# Crystals of two elements compared by elastic constant C12 and Young's modulus

The table below lists the elastic constant C12 and Young's modulus of 8 crystals of two elements, as calculated with PBEsol in VASP 6.6.1. The mean atomic mass follows from the formula of each crystal and is not among the calculated results.

```
crystal,mean atomic mass (u),C12 (GPa),Young's modulus (GPa)
FePt (P4/mmm),125.46,89.20,286
NbTe4 (P4/mcc),120.66,19.69,54
SiGe5 (P-3m1),65.21,38.83,127
NiCu3 (P-6m2),62.33,156.12,177
CuS (wurtzite),47.80,80.78,51
RhO2 (rutile),44.97,252.30,268
CaSi2 (P4_132),32.08,62.52,53
BeF2 (P3_121),15.67,5.59,46
```

The Young's modulus ranges from 46 GPa for BeF2 to 286 GPa for FePt. By and large, Young's modulus and elastic constant C12 rise together in this table, with a higher Young's modulus usually meaning a higher elastic constant C12. An exception is NbTe4: its Young's modulus is higher than that of CuS (54 GPa against 51 GPa), yet its elastic constant C12 is lower (19.69 GPa against 80.78 GPa).